## Computed volume per atom and density for crystals of the CsCl type

This table collects BLYP+D4 results for the volume per atom and density of 9 crystals of the CsCl type. I performed the calculations with the unnamed code. Unlike the other columns, the mean atomic mass requires no calculation and is derived from the formula alone.

\begin{tabular}{lrrr}
\hline
crystal & mean atomic mass (u) & volume per atom (Å³) & density (g/cm³) \\
\hline
CsI & 130 & 50.2 & 4.30 \\
TlBr & 142 & 35.5 & 6.64 \\
PbTe & 167 & 32.7 & 8.50 \\
PbSe & 143 & 26.9 & 8.82 \\
HfPd & 142 & 18.6 & 12.75 \\
InPd & 111 & 18.0 & 10.20 \\
AlRu & 64 & 13.3 & 8.01 \\
TiCo & 53 & 13.1 & 6.76 \\
AlNi & 43 & 11.6 & 6.13 \\
\hline
\end{tabular}

I observe a tendency for the mean atomic mass to increase along with the volume per atom, with some exceptions. Compare CsI and PbSe. The volume per atom of CsI is larger (50.2 Å³ against 26.9 Å³), but its mean atomic mass is lower (130 u against 143 u), contrary to the tendency. CsI shows the largest volume per atom in the table, 50.2 Å³, while AlNi shows the smallest, 11.6 Å³.